**Calculated density of states near the Fermi level and volume per atom for crystals of four elements**

For 12 crystals of four elements, the density of states near the Fermi level and volume per atom were calculated with r2SCAN in VASP 6.6.1. The results are listed in the table below.

| crystal | DOS within 0.2 eV of the Fermi level (states/eV per atom) | volume per atom (Å³) |
|---|---|---|
| SrAg2BiP (I4mm) | 0.46 | 24.3 |
| In3Ag3SnSb (Pm) | 0.36 | 23.9 |
| Ga3SbAs2P2 (Cm) | 0.05 | 22.8 |
| K2PbBrF6 (Fm-3m) | 0.88 | 22.5 |
| NaLiTa2S6 (Cmmm) | 0.15 | 20.3 |
| TaNb2Ru2W (P4mm) | 0.80 | 16.2 |
| InBPN (Pmc2_1) | 0.06 | 13.8 |
| NiIrSiGe (Pmc2_1) | 0.30 | 13.8 |
| ZrHfCN (R3m) | 0.23 | 12.3 |
| Hf2TiWC4 (C2/m) | 0.29 | 11.2 |
| Hf2VWC4 (C2/m) | 0.36 | 11.0 |
| NbMo3C2N2 (P3m1) | 0.27 | 10.5 |

In this set of crystals, volume per atom and density of states near the Fermi level appear to be unrelated. The density of states near the Fermi level is highest for K2PbBrF6 (0.88 states/eV per atom) and lowest for Ga3SbAs2P2 (0.05 states/eV per atom). Similar volumes per atom do not imply similar densities of states near the Fermi level. Ga3SbAs2P2 has a volume per atom of 22.8 Å³ and K2PbBrF6 one of 22.5 Å³, yet their densities of states near the Fermi level are 0.05 states/eV per atom and 0.88 states/eV per atom.